**Crystals of space group Pm that contain silicon: mean nearest-neighbour distance and lattice parameter b**

The data cover 7 crystals of space group Pm that contain silicon. For each one the table gives the mean nearest-neighbour distance and lattice parameter b. We calculated them with r2SCAN, using the unnamed code.

| crystal | mean nearest-neighbour distance (Å) | b (Å) |
|---|---|---|
| Co2NiIrSi4 | 2.2858 | 3.1663 |
| Ni3PdSi4 | 2.2989 | 3.3536 |
| NiRuSiGe | 2.3639 | 3.0984 |
| Ti4Ni3PtSi4 | 2.4044 | 3.6766 |
| NiPd3Ir4Si5Ge3 | 2.4127 | 3.5088 |
| SiGe2Sn | 2.4602 | 4.1049 |
| HfTi2MoSi4 | 2.4865 | 3.6822 |

As a rule of thumb, a larger lattice parameter b comes with a larger mean nearest-neighbour distance in this table. Some crystals do not follow it. One exception is Co2NiIrSi4. It has a larger lattice parameter b than NiRuSiGe (3.1663 Å against 3.0984 Å), but its mean nearest-neighbour distance is smaller (2.2858 Å against 2.3639 Å). The mean nearest-neighbour distance is largest for HfTi2MoSi4 and smallest for Co2NiIrSi4. The values are 2.4865 Å and 2.2858 Å.